Calculations with PBE in VASP were carried out for 11 crystals that contain platinum. The table lists the resulting formation energies. Unlike the other columns, the mean atomic mass came directly from the composition.

```json
[
  {"crystal": "Pt4Pb7Sb (R3)", "mean atomic mass (u)": 196.04, "formation energy (eV/atom)": -0.176},
  {"crystal": "PdPtBiI (P3m1)", "mean atomic mass (u)": 159.34, "formation energy (eV/atom)": -0.143},
  {"crystal": "Ba2AuPtAs2 (P-6m2)", "mean atomic mass (u)": 136.09, "formation energy (eV/atom)": -0.948},
  {"crystal": "CuPt (R-3m)", "mean atomic mass (u)": 129.31, "formation energy (eV/atom)": -0.164},
  {"crystal": "FePt2Ge2 (Cmcm)", "mean atomic mass (u)": 118.25, "formation energy (eV/atom)": -0.274},
  {"crystal": "MgTlPtSi (P6_3mc)", "mean atomic mass (u)": 112.96, "formation energy (eV/atom)": -0.325},
  {"crystal": "Al4PtIr2 (C2/m)", "mean atomic mass (u)": 98.21, "formation energy (eV/atom)": -0.587},
  {"crystal": "Zr4Pd3PtGe4 (Pm)", "mean atomic mass (u)": 97.48, "formation energy (eV/atom)": -0.930},
  {"crystal": "Al4NiCuPt2 (Amm2)", "mean atomic mass (u)": 77.54, "formation energy (eV/atom)": -0.702},
  {"crystal": "Fe7Co5Pt2 (Cmmm)", "mean atomic mass (u)": 76.84, "formation energy (eV/atom)": -0.044},
  {"crystal": "NiPd3PtSi5 (P4mm)", "mean atomic mass (u)": 71.35, "formation energy (eV/atom)": -0.250}
]
```

Of all entries, Fe7Co5Pt2 had the highest formation energy (−0.044 eV/atom) and Ba2AuPtAs2 the lowest (−0.948 eV/atom). The mean atomic mass did not follow the formation energy in any evident way.